## Calculated bulk modulus and volume per atom of crystals that contain hafnium

The calculations used MACE-MPA-0 as implemented in MACE 0.3.16. They were carried out for 12 crystals that contain hafnium. The table gives the resulting bulk modulus and volume per atom.

| crystal | structure | bulk modulus (GPa) | volume per atom (Å³) |
|---|---|---|---|
| Hf3W2MoN6 | P3 | 251.3 | 11.5 |
| ZrHf5N6 | C2/m | 274.4 | 11.7 |
| ThHfSi2O8 | I-4m2 | 172.5 | 12.4 |
| HfNb3O8 | Immm | 224.0 | 12.4 |
| Sr2ZrHfO6 | C2/m | 154.3 | 14.2 |
| Ba3ZrHf2O9 | P4/mmm | 156.0 | 15.1 |
| HfMnSi | Cmcm | 143.7 | 15.1 |
| Hf3W2Si3 | P6_3/mcm | 197.6 | 16.4 |
| HfVS4 | Pc | 48.9 | 18.0 |
| Zr2HfS6 | P-3m1 | 84.5 | 18.4 |
| ZrHfTi2Se8 | Pm | 57.4 | 22.4 |
| Rb4HfSe4 | P-43m | 15.2 | 37.5 |

The bulk modulus ranges from 15.2 GPa for Rb4HfSe4 to 274.4 GPa for ZrHf5N6. Where the bulk modulus is higher, the volume per atom is mostly smaller. Compare Hf3W2Si3 with Sr2ZrHfO6. Hf3W2Si3 has the higher bulk modulus of the two, 197.6 GPa against 154.3 GPa. Its volume per atom is still larger, 16.4 Å³ against 14.2 Å³. This pair is an exception.